Calculated with RPBE in SIESTA, the ionisation energy, band gap and electron affinity of 6 films with (11-20) faces that contain oxygen are collected in the table below. The crystal structures had been relaxed with PBEsol before these calculations.

| crystal | crystal structure | film | ionisation energy (eV) | band gap (eV) | electron affinity (eV) |
|---|---|---|---|---|---|
| LaMg2TaO6(11-20) | R-3 | 11.1 Å | 5.441 | 3.93 | 1.51 |
| NaScO2(11-20) | R-3m | 9.4 Å | 4.088 | 3.40 | 0.69 |
| MgScGaO4(11-20) | R3m | 4.9 Å | 5.295 | 3.25 | 2.04 |
| LaLuY2O6(11-20) | P3m1 | 3.7 Å | 4.125 | 3.23 | 0.89 |
| AlGaO3(11-20) | R3c | 4.9 Å | 6.620 | 2.13 | 4.49 |
| TaCuO3(11-20) | R-3c | 5.2 Å | 5.404 | 2.10 | 3.30 |

Among these crystals, LaMg2TaO6(11-20) has the largest band gap, at 3.93 eV, while TaCuO3(11-20) has the smallest, at 2.10 eV. Where the band gap is larger, the electron affinity is usually smaller. Compare LaMg2TaO6(11-20) and NaScO2(11-20). Although the band gap of LaMg2TaO6(11-20) is larger (3.93 eV against 3.40 eV), its electron affinity (1.51 eV) is larger than the 0.69 eV of NaScO2(11-20).